For 8 crystals that contain sulfur the table gives Poisson's ratio, elastic constant C11, shear modulus and elastic constant C44, each value calculated at the SevenNet-l3i5+D3(BJ) level with SevenNet.

\begin{tabular}{lrrrr}
\hline
crystal & Poisson's ratio & C11 (GPa) & shear modulus (GPa) & C44 (GPa) \\
\hline
Al6Cd4SO12 (I-43m) & 0.36 & 135.89 & 31.87 & 36.4 \\
ZnS (P6\_3mc) & 0.33 & 117.61 & 29.18 & 25.1 \\
ScAlGa2S6 (R3) & 0.36 & 146.37 & 27.95 & 24.3 \\
RbHf2AlS6 (P4/mmm) & 0.30 & 117.77 & 31.92 & 17.6 \\
CdS (P6\_3mc) & 0.40 & 75.85 & 12.53 & 10.7 \\
HfSnSe3S (P3m1) & 0.28 & 104.47 & 18.88 & 10.2 \\
HgS (P6\_3mc) & 0.40 & 71.44 & 11.25 & 9.6 \\
Be3Cd3Se5S (P3m1) & 0.40 & 73.86 & 12.90 & 5.4 \\
\hline
\end{tabular}

Of all the crystals here, the elastic constant C11 is highest for ScAlGa2S6 (146.37 GPa) and lowest for HgS (71.44 GPa). Looking across the table, a higher elastic constant C11 tends to come with a higher elastic constant C44. The tendency does not hold for every pair. ScAlGa2S6 has the higher elastic constant C11 (146.37 GPa against 135.89 GPa for Al6Cd4SO12), yet its elastic constant C44 of 24.3 GPa is lower than that of Al6Cd4SO12, at 36.4 GPa. The series ZnS 117.61 GPa, CdS 75.85 GPa, HgS 71.44 GPa swaps a single element for the next one down its group, and the elastic constant C11 goes down each time. If you split the table, the 3 crystals that contain aluminium come to a mean elastic constant C11 of 133.34 GPa, and the rest to 88.65 GPa.